**Mean nearest-neighbour distance, net spin moment per atom and density computed for a set of crystals that contain niobium**

Calculations with PBE in VASP 6.6.1 gave the mean nearest-neighbour distance, net spin moment per atom and density of the 7 crystals that contain niobium listed here.

| crystal | structure | mean nearest-neighbour distance (Å) | net moment per atom (μB) | density (g/cm³) |
|---|---|---|---|---|
| Nb2Cu2O7 | C2/m | 1.86 | 0.000 | 3.5 |
| Hf2TiNbO8 | P-4m2 | 2.02 | 0.032 | 8.0 |
| Nb3CrO8 | Immm | 2.01 | 0.223 | 5.5 |
| TaNbV2O8 | Pm | 1.93 | 0.333 | 6.2 |
| Ca2NbFeO6 | Pmm2 | 2.02 | 0.396 | 4.3 |
| Nb2AlCo | F-43m | 2.72 | 0.460 | 7.3 |
| NbCr3N4 | P4/mmm | 2.07 | 0.976 | 6.6 |

The largest net spin moment per atom was found for NbCr3N4, at 0.976 μB. The smallest net spin moment per atom belonged to Nb2Cu2O7, at 0.000 μB. A larger mean nearest-neighbour distance generally went together with a larger net spin moment per atom. Hf2TiNbO8 was an exception when compared with TaNbV2O8. Its mean nearest-neighbour distance was larger, 2.02 Å against 1.93 Å, and yet its net spin moment per atom was smaller, 0.032 μB against 0.333 μB. Slightly too large volumes, and therefore slightly too low densities, are usual for PBE.